# Computed values: volume per atom and density of crystals of space group R3

Below you will find 9 crystals of space group R3. Their volume per atom and density were calculated with PET-OMat-S, and UPET 0.3.1 was the program used.

```
crystal     volume per atom (Å³)  density (g/cm³)
Sc2TiInO6                   12.0            4.816
Al4NiPt3                    14.3           10.929
FeCo3Si4                    10.9            6.578
K6NbSbSe8                   34.0            3.301
InNi2SbO6                   11.5            6.509
AlFeBiAsO6                  12.7            6.070
YAl5N6                      11.7            3.647
MgZnSn2O6                   11.8            5.936
Hf2FeCuO6                   11.9            8.009
```

Within this table, knowing the density of a crystal does not help to predict its volume per atom in any clear way. Since density is the mean atomic mass divided by the volume per atom, we only need these two numbers. With u and Å³ as units, a factor of 1.6605 turns the ratio into g/cm³. The largest volume per atom belongs to K6NbSbSe8, at 34.0 Å³. At the other end sits FeCo3Si4, whose volume per atom of 10.9 Å³ is the smallest in the table.